The table lists the mean nearest-neighbour distance and surface energy of 18 films that contain magnesium, calculated with MACE-MPA-0 in MACE.

\begin{tabular}{lrrrr}
\hline
crystal & crystal structure & film & mean nearest-neighbour distance (Å) & surface energy (J/m²) \\
\hline
MgHg2Te3(100) & I-4m2 & 6.9 Å & 2.804 & 0.16 \\
MgCd3HgTe5(100) & Imm2 & 7.0 Å & 2.810 & 0.19 \\
MgTe(10-10) & wurtzite & 4.0 Å & 2.736 & 0.26 \\
MgZnCd2S4(11-20) & P3m1 & 10.0 Å & 2.427 & 0.33 \\
MgZn2S3(100) & I-4m2 & 5.8 Å & 2.339 & 0.51 \\
MgAu2Sn2Pb(11-20) & R3m & 9.2 Å & 2.815 & 0.52 \\
Mg5TeS4(11-20) & R-3m & 7.5 Å & 2.509 & 0.53 \\
MgWO4(010) & P2/c & 17.3 Å & 1.909 & 0.62 \\
Mg2Si(111) & antifluorite & 14.6 Å & 2.716 & 0.65 \\
Ba2MgAs2(100) & Cmc2\_1 & 9.1 Å & 2.874 & 0.70 \\
MgZn4S5(100) & I-4 & 8.6 Å & 2.251 & 0.84 \\
MgSiP2(110) & I-42d & 12.2 Å & 2.302 & 0.87 \\
LaMg2Ni(001) & Cmcm & 12.4 Å & 2.732 & 1.00 \\
SrMgO2(001) & Pnma & 17.1 Å & 2.126 & 1.05 \\
MgGaInO4(11-20) & R3m & 6.7 Å & 1.972 & 1.05 \\
MgScGaO4(11-20) & R3m & 4.9 Å & 1.949 & 1.19 \\
Mg2ZnSi3N6(010) & Cm & 4.6 Å & 1.759 & 1.41 \\
MgTa2O6(001) & P4\_2/mnm & 4.6 Å & 1.892 & 2.32 \\
\hline
\end{tabular}

Where the mean nearest-neighbour distance is larger, the surface energy is usually lower. Ba2MgAs2(100) departs from this trend. Its mean nearest-neighbour distance is larger than that of MgZnCd2S4(11-20) (2.874 Å against 2.427 Å), yet its surface energy is higher (0.70 J/m² against 0.33 J/m²). Values of the mean nearest-neighbour distance lie between 1.759 Å, for Mg2ZnSi3N6(010), and 2.874 Å, for Ba2MgAs2(100).